The values in the following table, the minimum direct gaps of 12 crystals that contain carbon, were obtained from HSE06 calculations in VASP. The crystal structures had been relaxed beforehand with a different method, r2SCAN+rVV10. The mean atomic mass in the table is not a result of the calculations but follows directly from the formula.

\begin{tabular}{lrrr}
\hline
crystal & structure & minimum direct gap (eV) & mean atomic mass (u) \\
\hline
H2SeC6S2Br2 & P-1 & 0.3 & 29.0 \\
H2SeC6S2Cl2 & P-1 & 0.4 & 22.2 \\
ZrSiC2 & R3m & 0.4 & 35.8 \\
SnC & P6\_3/mmc & 0.7 & 65.4 \\
SiGe4C3 & Pmm2 & 1.2 & 44.3 \\
Te2C & Cmce & 1.3 & 89.1 \\
SiC & P6\_3/mmc & 1.8 & 20.0 \\
Te2C & Pa-3 & 1.9 & 89.1 \\
H2C9S2I2N2 & P-1 & 2.2 & 26.8 \\
Se2C & Pbcn & 2.9 & 56.7 \\
CuAgC4N6 & Amm2 & 3.6 & 25.3 \\
CO2 & rutile & 9.0 & 14.7 \\
\hline
\end{tabular}

The largest minimum direct gap belongs to CO2 (9.0 eV) and the smallest to H2SeC6S2Br2 (0.3 eV). Knowing the minimum direct gap of one of these crystals tells us little about its mean atomic mass.